## Calculated distance to the site's neighbours and change in volume per atom for point defects in crystals that contain sulfur

Listed are 8 point defects in crystals that contain sulfur with their distance to the site's neighbours and change in volume per atom, all calculated with r2SCAN as implemented in the unnamed plane-wave code.

```
crystal       crystal structure                      defect  mean distance to neighbours (Å)  change in volume (%)
HgS                 zinc blende  Pt-doped, cell of 32 atoms                           2.3565                 -1.37
Mg2InCuS4                 I-42m  Cl-doped, cell of 32 atoms                           2.6856                  1.68
Ga2S3                      P6_1  Ge-doped, cell of 30 atoms                           2.4095                  1.17
MgCu2SiS4                Pmn2_1  Sb-doped, cell of 32 atoms                           2.5139                  3.35
Ir3S8                       R-3  Se-doped, cell of 33 atoms                           2.4204                  1.04
Sr2ZnCu2S2O2             I4/mmm                      25% Cl                           2.9035                  4.93
Cd3SeS2                    P3m1                    16.7% Ga                           2.4989                 -1.47
ReMoTe2S2                  Imm2                      25% Sb                           2.6701                  2.15
```

The distances to the site's neighbours span 2.3565 Å (Pt-doped HgS) to 2.9035 Å (Sr2ZnCu2S2O2 with 25% Cl). Crystals with a larger change in volume per atom mostly have a larger distance to the site's neighbours as well, though not without exception. The tendency does not hold for Ge-doped Ga2S3 and Cd3SeS2 with 16.7% Ga. With a larger change in volume per atom (1.17 % against -1.47 %), Ge-doped Ga2S3 still has a smaller distance to the site's neighbours (2.4095 Å against 2.4989 Å). The comparison of Sb-doped MgCu2SiS4 with Cl-doped Mg2InCuS4 gives one more exception. Although Sb-doped MgCu2SiS4 has the larger change in volume per atom of the two, 3.35 % against 1.68 %, its distance to the site's neighbours of 2.5139 Å is smaller than the 2.6856 Å found for Cl-doped Mg2InCuS4. The 3 crystals that contain copper have a mean distance to the site's neighbours of 2.7010 Å, the others one of 2.4711 Å.